## Volume per atom and density of crystals of space group Imma

We start from a table of 12 crystals of space group Imma. The columns give the volume per atom and density, which were obtained from PET-OMat-S calculations run in UPET 0.3.1. The mean atomic mass is not a result of the calculations. It follows directly from the chemical formula.

| crystal | volume per atom (Å³) | density (g/cm³) | mean atomic mass (u) |
|---|---|---|---|
| RuPbO3 | 12.604 | 9.387 | 71.3 |
| ScVW | 17.749 | 8.724 | 93.2 |
| YNiIr | 16.698 | 11.264 | 113.3 |
| MnZnNiO4 | 10.604 | 5.436 | 34.7 |
| MnFeNi5Pt | 11.865 | 10.485 | 74.9 |
| SiGe4 | 23.113 | 4.578 | 63.7 |
| CaMgHN | 13.719 | 2.402 | 19.8 |
| Li2PdP2O7 | 13.049 | 3.120 | 24.5 |
| FeNiB2 | 7.939 | 7.120 | 34.0 |
| CaAlIn | 24.474 | 4.113 | 60.6 |
| AlGaH6 | 12.200 | 1.748 | 12.8 |
| W2TeO9 | 15.368 | 5.756 | 53.3 |

The highest density in the table belongs to YNiIr (11.264 g/cm³). The lowest belongs to AlGaH6 (1.748 g/cm³). Comparing the columns, crystals with a higher mean atomic mass mostly have a higher density as well. A departure from this is found for SiGe4 and FeNiB2. Although the mean atomic mass of SiGe4 is higher (63.7 u versus 34.0 u), its density is lower (4.578 g/cm³ versus 7.120 g/cm³). Density is mean atomic mass over volume per atom. The atoms of SiGe4 are heavier, but they also take up more room (23.113 Å³ against 7.939 Å³ for FeNiB2), and that makes SiGe4 the less dense one.